**Crystals that contain oxygen: calculated band gap and effective electron mass**

We used SIESTA with WC to calculate the band gap and effective electron mass of 10 crystals that contain oxygen, and the table summarizes what came out. All structures were relaxed with LDA before these calculations. The mean atomic mass needs no calculation, as it follows from the formula alone.

<table>
<tr><th>crystal</th><th>band gap (eV)</th><th>electron mass (mₑ)</th><th>mean atomic mass (u)</th></tr>
<tr><td>Li4Si3GeO10 (P1)</td><td>4.7</td><td>0.63</td><td>19.15</td></tr>
<tr><td>Hf3TiO8 (P-4m2)</td><td>2.4</td><td>1.19</td><td>59.28</td></tr>
<tr><td>LaAlO3 (R-3)</td><td>4.1</td><td>2.17</td><td>42.78</td></tr>
<tr><td>Li2SiGeO5 (Cc)</td><td>4.3</td><td>0.57</td><td>21.62</td></tr>
<tr><td>LaYH6O6 (P-6)</td><td>3.9</td><td>0.54</td><td>23.56</td></tr>
<tr><td>Hf3SnO8 (P-4m2)</td><td>2.7</td><td>0.43</td><td>65.18</td></tr>
<tr><td>ZrO2 (P2_1/c)</td><td>3.6</td><td>1.31</td><td>41.07</td></tr>
<tr><td>AlGaO3 (R3c)</td><td>4.1</td><td>0.34</td><td>28.94</td></tr>
<tr><td>Ba2CaZr4PbO12 (I4/mmm)</td><td>3.3</td><td>0.50</td><td>53.94</td></tr>
<tr><td>LuAlO3 (R-3)</td><td>4.9</td><td>0.46</td><td>49.99</td></tr>
</table>

Across the table, the band gap ranges from 2.4 eV for Hf3TiO8 to 4.9 eV for LuAlO3. The mean atomic mass and the band gap broadly move in opposite directions: a higher mean atomic mass usually comes with a smaller band gap. LuAlO3 and LaYH6O6 go against this tendency: with a mean atomic mass of 49.99 u, LuAlO3 exceeds LaYH6O6 (23.56 u) in this respect, yet its band gap, 4.9 eV, is larger than that of LaYH6O6, 3.9 eV. Calculated band gaps at the WC level tend to be smaller than measured ones. Whether every one of these crystals can actually be made is not something these calculations show, and some are known only on paper.